# Computed density of states near the Fermi level and substitution energy for a set of iron-doped crystals

The table below lists the density of states near the Fermi level and substitution energy of 10 iron-doped crystals. All values were calculated with PBEsol using VASP 6.6.1.

```
crystal,crystal structure,defect,DOS within 0.4 eV of the Fermi level (states/eV per atom),substitution energy (eV)
Ni8Ge,I4/mmm,"Fe-doped, cell of 27 atoms",1.34,-0.1
MnNi6Pt,Fm-3m,"Fe-doped, cell of 32 atoms",1.18,0.1
ScNi2,cubic Laves,"Fe-doped, cell of 24 atoms",0.83,0.6
Mo,bcc,"Fe-doped, cell of 32 atoms",0.66,0.6
IrO2,Pa-3,"Fe-doped, cell of 24 atoms",0.59,-1.2
ZnNiSb,half-Heusler,"Fe-doped, cell of 24 atoms",0.45,1.0
Zr2W2C3,R3m,"Fe-doped, cell of 28 atoms",0.40,1.1
Re2C,P6_3/mmc,"Fe-doped, cell of 24 atoms",0.30,0.8
RuB2,Pmmn,"Fe-doped, cell of 24 atoms",0.28,0.1
OsB2,Pmmn,"Fe-doped, cell of 24 atoms",0.26,-0.3
```

Knowing the substitution energy of a crystal here tells us little about its density of states near the Fermi level. The substitution energy of Fe-doped Zr2W2C3, 1.1 eV, is the highest in the table, while that of Fe-doped IrO2, −1.2 eV, is the lowest. Each defect is neutral, and its energy is calculated for an exchange of atoms with the pure elements.